This section collects change in volume per atom, maximum gap near the Fermi level and distance to the site's neighbours for 10 point defects in crystals that contain selenium. The values are results of PBE calculations carried out with GPAW.

| crystal | crystal structure | defect | change in volume (%) | max. gap near the Fermi level (eV) | mean distance to neighbours (Å) |
|---|---|---|---|---|---|
| Pb2SeS | R-3m | Cl-doped, cell of 28 atoms | 0.43 | 0.5 | 3.21 |
| Sn2SeS3 | Ima2 | Bi-doped, cell of 24 atoms | 0.82 | 0.2 | 3.09 |
| Ge2SnTeSe2 | P3m1 | Ga-doped, cell of 24 atoms | −2.15 | 0.4 | 2.81 |
| GeSnTeSe | R3m | Sb-doped, cell of 28 atoms | −1.86 | 0.4 | 2.80 |
| Al2Ga2Se3S3 | P1 | 11.1% Cl | 3.29 | 0.9 | 2.73 |
| Li2CdGeSe4 | I-42m | In-doped, cell of 40 atoms | 0.80 | 1.1 | 2.67 |
| ZnSe | wurtzite | Sb-doped, +2% biaxial strain in the (0001) plane, cell of 36 atoms | 0.77 | 0.8 | 2.60 |
| Zn2CdSe3 | P3m1 | 12.5% Al | 1.96 | 0.6 | 2.49 |
| Ga2HgSe4 | I-4 | 25% Ti | 1.96 | 1.0 | 2.47 |
| Ga2Se3 | Cc | 8.33% Si | 0.93 | 0.9 | 2.38 |

At the upper end of the distance to the site's neighbours column stands Cl-doped Pb2SeS with 3.21 Å. At the lower end stands Ga2Se3 with 8.33% Si with 2.38 Å. The maximum gap near the Fermi level and the distance to the site's neighbours tend to move in opposite directions: a larger maximum gap near the Fermi level usually comes with a smaller distance to the site's neighbours. An exception is found in Al2Ga2Se3S3 with 11.1% Cl and Zn2CdSe3 with 12.5% Al. The maximum gap near the Fermi level is 0.9 eV for Al2Ga2Se3S3 with 11.1% Cl and 0.6 eV for Zn2CdSe3 with 12.5% Al, so Al2Ga2Se3S3 with 11.1% Cl has the larger maximum gap near the Fermi level, while its distance to the site's neighbours, 2.73 Å, is larger than that of Zn2CdSe3 with 12.5% Al, 2.49 Å. The same kind of deviation is seen between In-doped Li2CdGeSe4 and Ga2Se3 with 8.33% Si. The maximum gap near the Fermi level of In-doped Li2CdGeSe4 is larger than that of Ga2Se3 with 8.33% Si (1.1 eV and 0.9 eV), and yet the distance to the site's neighbours of In-doped Li2CdGeSe4 is larger, at 2.67 Å against 2.38 Å. If the table is split into the 3 crystals that contain sulfur and the remainder, the mean distance to the site's neighbours is 3.01 Å in the first group and 2.60 Å in the second.